Computed elastic constant C11, longitudinal speed of sound and transverse speed of sound for crystals that contain vanadium

The elastic constant C11, longitudinal speed of sound and transverse speed of sound of 12 crystals that contain vanadium were calculated with SevenNet-0 in SevenNet, and the results are collected in the following table.

| crystal | structure | C11 (GPa) | longitudinal speed of sound (km/s) | transverse speed of sound (km/s) |
|---|---|---|---|---|
| Ti3VC4 | Pm-3m | 597.65 | 10.07 | 5.430 |
| K2NbVO6 | P4/mmm | 337.37 | 8.49 | 4.852 |
| Na2NbVO6 | Fm-3m | 326.37 | 8.33 | 4.492 |
| V6CN2 | P312 | 318.56 | 7.43 | 3.492 |
| TaVC2 | P4/mmm | 454.86 | 6.73 | 3.195 |
| VW7N8 | P3m1 | 535.55 | 6.12 | 2.875 |
| TaNbVN3 | P-6 | 284.54 | 5.97 | 2.443 |
| V6AlSn | Pm-3 | 198.95 | 5.65 | 2.669 |
| TaNbV4 | F-43m | 265.32 | 5.57 | 2.327 |
| HfTaVC2 | R3m | 349.53 | 5.41 | 2.474 |
| Ta2NbVC2 | P3m1 | 305.18 | 5.14 | 2.479 |
| VFeSb | half-Heusler | 171.14 | 4.30 | 1.466 |

A higher transverse speed of sound is, for most entries, accompanied by a higher longitudinal speed of sound. This does not apply to every pair. Ta2NbVC2 has a higher transverse speed of sound than TaNbVN3 (2.479 km/s and 2.443 km/s) and nevertheless a lower longitudinal speed of sound (5.14 km/s and 5.97 km/s). The longitudinal speed of sound ranges from 4.30 km/s for VFeSb to 10.07 km/s for Ti3VC4.